Mean nearest-neighbour distance and surface energy calculated for films that contain caesium

This table records the calculated mean nearest-neighbour distance and surface energy for 6 films that contain caesium. All calculations were done with PET-MAD-S 1.6 in UPET.

```
crystal         crystal structure    film  mean nearest-neighbour distance (Å)  surface energy (J/m²)
Cs2SiF6(110)                Fm-3m   6.3 Å                               1.9894                    0.2
CsLaCdN2(100)              Cmc2_1   7.4 Å                               2.3847                    0.8
Cs2S3(100)                 Cmc2_1   3.9 Å                               2.5585                    0.2
CsMgCl3(11-20)           P6_3/mmc  11.2 Å                               2.6751                    0.2
Cs2PdI6(100)               I4/mmm   9.2 Å                               2.9683                    0.1
Cs2IF(100)                 P4/mbm   8.7 Å                               3.0780                    0.1
```

- Cs2IF(100) gave the largest mean nearest-neighbour distance of all the crystals listed (3.0780 Å), and Cs2SiF6(110) gave the smallest mean nearest-neighbour distance (1.9894 Å).
- Crystals with a higher surface energy mostly had a smaller mean nearest-neighbour distance.
- CsLaCdN2(100) did not follow this tendency. Its surface energy was higher than that of Cs2SiF6(110) (0.8 J/m² against 0.2 J/m²), yet its mean nearest-neighbour distance was larger, at 2.3847 Å against 1.9894 Å.